## A table of density and lattice parameter a for crystals of space group P6_3/mmc that contain nitrogen

The 6 crystals of space group P6_3/mmc that contain nitrogen in the following table are characterised by their density and lattice parameter a, each value being the result of a calculation with PET-MAD-S 1.6+D3(BJ) in UPET.

```
crystal  density (g/cm³)  a (Å)
ZnMoN2               8.2   2.89
MgMoN2               6.5   2.90
CaMoN2               6.1   3.01
AlN                  3.5   3.29
Li3N                 1.8   3.47
ScN                  3.7   3.69
```

Comparing the lattice parameter a with the density, one finds that a larger lattice parameter a goes with a lower density in most of the table. The tendency does not hold everywhere. Compared with AlN, ScN has the larger lattice parameter a (3.69 Å against 3.29 Å) but a density that is higher, 3.7 g/cm³ against 3.5 g/cm³.

The 3 crystals that contain molybdenum have a mean lattice parameter a of 2.93 Å, whereas the others average 3.48 Å. The largest lattice parameter a in the table belongs to ScN and the smallest to ZnMoN2, the two values being 3.69 Å and 2.89 Å.